## Crystals that contain titanium and their maximum atomic spin moment and band gap

The table lists the maximum atomic spin moment and band gap of 6 crystals that contain titanium, calculated with LAK in VASP 6.6.1. All values refer to crystal structures that had been relaxed with LDA in an earlier step. The mean atomic mass is not a result of the calculations but follows directly from the chemical formula.

| crystal | mean atomic mass (u) | max. spin moment of an atom (μB) | band gap (eV) |
|---|---|---|---|
| TiMn2SnO6 (R3) | 37.24 | 4.42 | 1.102 |
| HfTiMn2O6 (R3) | 43.22 | 4.39 | 1.341 |
| Sr2TiMnO6 (P4/mmm) | 37.40 | 2.71 | 0.000 |
| HfTiV2O8 (Imm2) | 38.02 | 1.09 | 0.000 |
| TiCrCN (P4/mmm) | 31.47 | 2.44 | 0.000 |
| TiMnO4 (Cmmm) | 27.80 | 2.78 | 1.068 |

A larger band gap is, for most entries, accompanied by a larger maximum atomic spin moment. The trend does not hold for HfTiMn2O6 and TiMn2SnO6. Although the band gap of HfTiMn2O6, 1.341 eV, is larger than that of TiMn2SnO6, 1.102 eV, the maximum atomic spin moment of HfTiMn2O6 (4.39 μB) is smaller than that of TiMn2SnO6 (4.42 μB). With 4.42 μB, TiMn2SnO6 has the largest maximum atomic spin moment of all entries, whereas the maximum atomic spin moment of HfTiV2O8, 1.09 μB, is the smallest.